**Computed maximum zone-centre phonon frequency without LO shift, minimum optical phonon frequency and formation energy for a set of crystals that contain bismuth**

We begin with a table of 10 crystals that contain bismuth and their maximum zone-centre phonon frequency without LO shift, minimum optical phonon frequency and formation energy. The values come from calculations with MACE-MPA-0, carried out in MACE 0.3.16.

| crystal | max. phonon at Γ, no LO shift (cm⁻¹) | min. optical phonon at Γ (cm⁻¹) | formation energy (eV/atom) |
|---|---|---|---|
| TaPb2BiO6 (P4/mmm) | 758.7 | -248.40 | -1.688 |
| TaSn2BiO6 (Fm-3m) | 798.2 | -221.43 | -1.710 |
| Sr2NbBiSe6 (P4/mmm) | 213.9 | -136.65 | -0.811 |
| Sr2NbBiO6 (I4/m) | 713.4 | -113.00 | -2.569 |
| BiSbSe4 (Cmmm) | 165.4 | -48.48 | -0.021 |
| CuBiTe2 (Pnma) | 153.0 | 17.77 | -0.156 |
| InBi2BrO4 (P4/mmm) | 532.6 | 28.88 | -1.467 |
| Ga3BiSbP (Cm) | 328.4 | 51.09 | -0.157 |
| Cr3Co3Bi2 (P-6m2) | 259.7 | 73.79 | 0.409 |
| Li3Bi (Fm-3m) | 319.6 | 173.29 | -0.542 |

Among the crystals in the table, Cr3Co3Bi2 has the highest formation energy (0.409 eV/atom), and Sr2NbBiO6 has the lowest formation energy (-2.569 eV/atom). The formation energy and the maximum zone-centre phonon frequency without LO shift tend to move in opposite directions: where the formation energy is higher, the maximum zone-centre phonon frequency without LO shift is mostly lower. We should not read too much into this tendency. For Ga3BiSbP the formation energy is -0.157 eV/atom and for Sr2NbBiSe6 it is -0.811 eV/atom, so Ga3BiSbP has the higher formation energy. Its maximum zone-centre phonon frequency without LO shift, however, is higher, at 328.4 cm⁻¹ against 213.9 cm⁻¹. When reading the phonon frequencies in the table, keep in mind that a negative number marks an imaginary frequency. A structure with an imaginary frequency is not stable in that form. Calculations of this kind do not tell us whether all of these crystals can actually be made, and some of them exist only on paper.